The density and volume per atom of crystals that contain aluminium

For 7 crystals that contain aluminium we tabulate the density and volume per atom. These are computed results, obtained with MACE-MPA-0 using MACE.

\begin{tabular}{lrrr}
\hline
crystal & structure & density (g/cm³) & volume per atom (Å³) \\
\hline
AlGaIn2P4 & Pc & 3.9 & 23.7 \\
Al2CuPt & P2\_1 & 9.2 & 14.1 \\
AlB3P2N2 & R3m & 3.1 & 9.9 \\
ZnAl2 & CdI2 type & 4.1 & 16.2 \\
YAl4GaN6 & Cm & 4.1 & 12.0 \\
Ti2AlN & P6\_3/mmc & 4.3 & 13.2 \\
Al4Co2NiRh & P4/mmm & 6.6 & 12.2 \\
\hline
\end{tabular}

Knowing the density of a crystal here tells us little about its volume per atom. The relation to keep in mind is density = mean atomic mass / volume per atom. Taking u and Å³ as units, a factor of 1.6605 yields g/cm³. The density ranges from 3.1 g/cm³ for AlB3P2N2 up to 9.2 g/cm³ for Al2CuPt.